## Summary of maximum gap near the Fermi level and maximum atomic spin moment for point defects in crystals that contain sulfur

The table below lists the maximum gap near the Fermi level and maximum atomic spin moment of 13 point defects in crystals that contain sulfur, as calculated with PBE0 in VASP. The crystal structures used here had previously been relaxed with r2SCAN.

| crystal | crystal structure | defect | max. gap near the Fermi level (eV) | max. spin moment of an atom (μB) |
|---|---|---|---|---|
| MgS | rock salt | Mg interstitial, cell of 55 atoms | 3.37 | 0.07 |
| ScAl2InS6 | R3 | Hg-doped, cell of 40 atoms | 2.47 | 0.10 |
| AlIn3S6 | R3 | Hg-doped, cell of 30 atoms | 1.36 | 0.12 |
| SnSeS | C2 | Al-doped, cell of 24 atoms | 0.78 | 0.17 |
| Cd8SeS7 | Cmmm | Cd vacancy (site 4 of 4), cell of 31 atoms | 0.55 | 0.18 |
| Zn3SeS2 | Cm | 8.33% Sb | 1.44 | 0.29 |
| Cd3Se2S | Cm | Cd vacancy (site 6 of 6), cell of 35 atoms | 1.37 | 0.33 |
| Y4MgZnS8 | F-43m | 12.5% P | 0.73 | 0.34 |
| TiSn3S8 | R-3m | P-doped, cell of 24 atoms | 1.76 | 0.34 |
| NaLi3S2 | Fd-3m | S interstitial, cell of 25 atoms | 2.20 | 0.41 |
| ZnS | P6_3mc | Zr-doped, cell of 32 atoms | 2.55 | 1.18 |
| PtS | P4_2/mmc | Fe-doped, cell of 32 atoms | 2.26 | 2.06 |
| CrCuS2 | R3m | Cu-on-Cr antisite, cell of 28 atoms | 0.99 | 3.05 |

Comparing maximum gap near the Fermi level with maximum atomic spin moment across the table does not reveal a consistent trend. For the 4 crystals in the table that contain selenium, the mean maximum gap near the Fermi level amounts to 1.04 eV. The remaining crystals average 1.97 eV.